Lead-doped crystals: distance to the site's neighbours and substitution energy

The following table gives distance to the site's neighbours and substitution energy for 11 lead-doped crystals, as calculated by the unnamed code at the PBEsol level.

\begin{tabular}{lrrrr}
\hline
crystal & crystal structure & defect & mean distance to neighbours (Å) & substitution energy (eV) \\
\hline
SiO2 & rutile & Pb-doped, cell of 48 atoms & 2.046 & 8.82 \\
NaTiO2 & R3m & Pb-doped, cell of 28 atoms & 2.405 & 5.76 \\
VO2 & P4\_2/mnm & Pb-doped, cell of 24 atoms & 2.191 & 5.38 \\
Al2Ga4P5N & C2 & Pb-doped, cell of 36 atoms & 2.425 & 2.74 \\
ZnS & P6\_3mc & Pb-doped, cell of 32 atoms & 2.709 & 2.14 \\
Li3Bi & Fm-3m & Pb-doped, cell of 32 atoms & 3.130 & 2.13 \\
Mg2InAgTe4 & I-42m & Pb-doped, cell of 40 atoms & 2.992 & 1.00 \\
Zn2GeSnAs4 & I-4 & Pb-doped, cell of 40 atoms & 2.691 & 0.68 \\
ZnSnAs2 & I-42d & Pb-doped, cell of 32 atoms & 2.700 & 0.67 \\
NaIn2TlC2 & P-6m2 & Pb-doped, cell of 24 atoms & 3.554 & 0.29 \\
Ti & P6/mmm & Pb-doped, cell of 36 atoms & 2.987 & -0.11 \\
\hline
\end{tabular}

Of all entries, Pb-doped NaIn2TlC2 has the largest distance to the site's neighbours, at 3.554 Å, and Pb-doped SiO2 the smallest, at 2.046 Å. In most cases, the higher the substitution energy, the smaller the distance to the site's neighbours. The tendency does not hold for Pb-doped Li3Bi compared with Pb-doped ZnSnAs2. Although Pb-doped Li3Bi has the higher substitution energy (2.13 eV, against 0.67 eV for Pb-doped ZnSnAs2), its distance to the site's neighbours of 3.130 Å is larger than the 2.700 Å of Pb-doped ZnSnAs2. The tendency also fails for Pb-doped ZnS relative to Pb-doped Zn2GeSnAs4. With substitution energy values of 2.14 eV and 0.68 eV, Pb-doped ZnS has the higher substitution energy, whereas its distance to the site's neighbours of 2.709 Å is larger than the value of 2.691 Å for Pb-doped Zn2GeSnAs4. The 3 crystals that contain oxygen have a mean distance to the site's neighbours of 2.214 Å. For the others, the mean is 2.898 Å. Each defect is neutral, and its energy is computed for atoms exchanged with the pure elements.